## Results for crystals that contain oxygen: volume per atom and net spin moment per atom

The table lists the volume per atom and net spin moment per atom of 10 crystals that contain oxygen, calculated with PBE+U in VASP.

| crystal | structure | volume per atom (Å³) | net moment per atom (μB) |
|---|---|---|---|
| Rb3FeO3 | C2/m | 21.3 | 0.00 |
| K4Mn2O5 | P2_1/c | 17.8 | 0.73 |
| Ba4VO6 | R-3c | 17.6 | 0.09 |
| Rb2FeP2O7 | P-42_1m | 16.9 | 0.00 |
| Ba3ScFeO6 | R-3c | 15.8 | 0.00 |
| Sr2VO3F | P4/nmm | 14.7 | 0.29 |
| NaFeO2 | P4_12_12 | 14.5 | 0.00 |
| NbCrSnO6 | R3 | 13.7 | 0.11 |
| KNaMn4O9 | C2/m | 12.5 | 0.80 |
| LiFeSbO4 | Imma | 12.2 | 0.00 |

The volume per atom hardly separates K4Mn2O5 from Ba4VO6, at 17.8 Å³ and 17.6 Å³, while the net spin moment per atom does, at 0.73 μB and 0.09 μB. No evident pattern links the volume per atom to the net spin moment per atom among these crystals. The 5 crystals that contain iron have a mean net spin moment per atom of 0.00 μB, the others one of 0.40 μB.